Listed are 13 crystals that contain indium with their bulk modulus, shear modulus and effective electron mass, each calculated with PBEsol in VASP 6.6.1.

```
crystal            bulk modulus (GPa)  shear modulus (GPa)  electron mass (mₑ)
In2PBr (Pmn2_1)                    28                14.07                 0.4
InAlN2 (P-4m2)                    166                78.71                 0.2
InAlN2 (I-42d)                    167                82.59                 0.2
K2AlInTe4 (I-42m)                  20                12.28                 0.3
AlInAsP (P3m1)                     69                33.64                 0.1
GaInTeS (Pmn2_1)                   31                21.75                 0.2
Sc2Al3InN6 (P31m)                 165                67.06                 0.3
YAlIn2N4 (Cmmm)                   188               102.65                 0.1
LuSc2InN4 (P2/m)                  196               132.57                 0.2
Al2GaInO6 (P-3m1)                 205                94.65                 0.3
Sc2Ga2InN5 (C2/m)                 201               113.76                 0.5
Al3InSbAs3 (Cm)                    63                32.91                 0.1
YAlGaInN4 (Cm)                    143                50.39                 0.2
```

The shear modulus ranges from 12.28 GPa for K2AlInTe4 to 132.57 GPa for LuSc2InN4. The bulk modulus and the shear modulus tend to increase together across the table. A counterexample is Al2GaInO6, whose bulk modulus of 205 GPa is higher than the 196 GPa of LuSc2InN4, while its shear modulus, 94.65 GPa, is lower than the 132.57 GPa found for LuSc2InN4. Averaged over the 7 crystals that contain nitrogen, the shear modulus is 89.68 GPa, against 34.88 GPa for the rest.